# Computed Young's modulus and bulk modulus of crystals that contain titanium

Each row is one of 6 crystals that contain titanium. The columns hold the Young's modulus and bulk modulus. We calculated them in LAMMPS 22 Jul 2025 with EAM.

| crystal | Young's modulus (GPa) | bulk modulus (GPa) |
|---|---|---|
| TiCu2Ag (Heusler) | 69 | 108.57 |
| TiTaCo2 (P4/mmm) | 123 | 144.86 |
| TiPd (CsCl type) | 84 | 150.37 |
| Ti2TaCo8W (R3m) | 192 | 184.28 |
| TiTa2W (C2/c) | 197 | 185.57 |
| Ti2TaMo3 (Cmmm) | 208 | 187.28 |

- Compare the bulk modulus with the Young's modulus. On the whole, a higher bulk modulus comes with a higher Young's modulus.
- Take TiPd and TiTaCo2. The bulk modulus of TiPd is higher, 150.37 GPa against 144.86 GPa. But its Young's modulus is lower, 84 GPa against 123 GPa.
- Of all crystals here, Ti2TaMo3 has the highest bulk modulus: 187.28 GPa. TiCu2Ag has the lowest bulk modulus: 108.57 GPa.